Calculated band gap, lattice parameter c and mean nearest-neighbour distance for crystals of space group P31m that contain nitrogen

This table holds band gap, lattice parameter c and mean nearest-neighbour distance for 12 crystals of space group P31m that contain nitrogen. The values come from PBEsol calculations run in GPAW.

| crystal | band gap (eV) | c (Å) | mean nearest-neighbour distance (Å) |
|---|---|---|---|
| Al5GaN6 | 3.62 | 5.04 | 1.902 |
| Al6AsP2N3 | 0.00 | 5.83 | 2.037 |
| Al5BN6 | 4.40 | 4.84 | 1.764 |
| B6PN5 | 3.39 | 4.41 | 1.611 |
| Sc2Al3InN6 | 2.61 | 5.35 | 1.946 |
| Al3B3Sb2PN3 | 0.00 | 5.60 | 1.821 |
| AlGa5N6 | 2.12 | 5.21 | 1.939 |
| Al6As2PN3 | 0.00 | 5.88 | 2.045 |
| Mg3SiGe2N6 | 0.49 | 5.34 | 1.828 |
| AlB5N6 | 4.92 | 4.30 | 1.587 |
| B6P5N | 0.75 | 5.11 | 1.793 |
| Al3B3SbP2N3 | 0.52 | 5.45 | 1.794 |

No crystal here exceeds the lattice parameter c of Al6As2PN3, which is 5.88 Å, and none falls below that of AlB5N6, which is 4.30 Å. In most pairs, the crystal with the larger band gap has the smaller lattice parameter c. The tendency does not hold for Sc2Al3InN6 and B6P5N. The band gap of Sc2Al3InN6 is larger, at 2.61 eV against 0.75 eV, but its lattice parameter c is larger: 5.35 Å against 5.11 Å. Averaged over the 6 crystals that contain boron, the lattice parameter c is 4.95 Å, against 5.44 Å for the rest.

Band gaps from PBEsol generally fall below measured band gaps.